This table holds calculated values for 6 crystals of space group Pnma. It gives their minimum direct gaps. r2SCAN in Quantum ESPRESSO was used. The crystal structures were relaxed beforehand with a different method, PBE. Note on the mean atomic mass: it is taken from the formula. It was not calculated.

```
crystal  mean atomic mass (u)  minimum direct gap (eV)
Li2HIO                     32                    4.929
CsBaBr3                   102                    5.060
CsSrBr3                    92                    5.081
YScO3                      36                    5.136
SrF2                       42                    7.757
YF3                        36                    8.463
```

No clear tendency connects the mean atomic mass with the minimum direct gap in these crystals. The minimum direct gap ranges from 4.929 eV for Li2HIO to 8.463 eV for YF3.